### Table of density of states near the Fermi level and change in volume per atom for point defects in crystals that contain gold

The table lists density of states near the Fermi level and change in volume per atom for 19 point defects in crystals that contain gold, calculated with PBE in VASP 6.6.1.

| crystal | crystal structure | defect | DOS within 0.4 eV of the Fermi level (states/eV per atom) | change in volume (%) |
|---|---|---|---|---|
| Li2AuP | P6_3/mmc | 25% Mg | 0.14 | 1.4 |
| Mg2Zn2AgAu | P-6m2 | Al-doped, cell of 36 atoms | 0.27 | 0.4 |
| Be5Au | F-43m | 20% Si | 0.27 | 17.8 |
| NaAu2 | cubic Laves | 25% Pt | 0.29 | -3.1 |
| ZnAu3 | Cmce | 8.33% In | 0.29 | 2.2 |
| Au | Cmcm | 3.12% Ag, +0.8% biaxial strain in the (11-20) plane | 0.29 | 0.4 |
| SrAuSi3 | I4mm | Pd-doped, cell of 25 atoms | 0.31 | -0.9 |
| Li3Au | Fm-3m | Pt-doped, cell of 32 atoms | 0.32 | -1.4 |
| LaAl3Au | I4mm | Pd-doped, cell of 25 atoms | 0.33 | -0.4 |
| Cu5AuSn6 | P-3m1 | 5.56% In | 0.35 | -0.3 |
| CuAuSn2 | P3m1 | 16.7% Li | 0.35 | -0.9 |
| Cu2AuSn3 | Cm | 16.7% Pb | 0.38 | 1.7 |
| LuInAu2 | Heusler | 12.5% Sc | 0.38 | -0.8 |
| CuAu2Sn3 | P-31m | 8.33% Ga | 0.38 | 0.5 |
| CuAuSnBi | P3m1 | In-doped, cell of 36 atoms | 0.39 | -0.1 |
| CuAu2Pd3Sn6 | P-3m1 | 25% Ga | 0.40 | 0.2 |
| AuPtSn2 | P-3m1 | In-doped, cell of 36 atoms | 0.42 | -0.2 |
| YZn4Au | P6/mmm | 25% Ag | 0.43 | 0.4 |
| CoCu2AuSn4 | P3m1 | 6.25% In | 0.51 | 0.1 |

Of all entries, Be5Au with 20% Si has the largest change in volume per atom, at 17.8 %, and NaAu2 with 25% Pt the smallest, at -3.1 %. No clear link between the change in volume per atom and the density of states near the Fermi level appears here.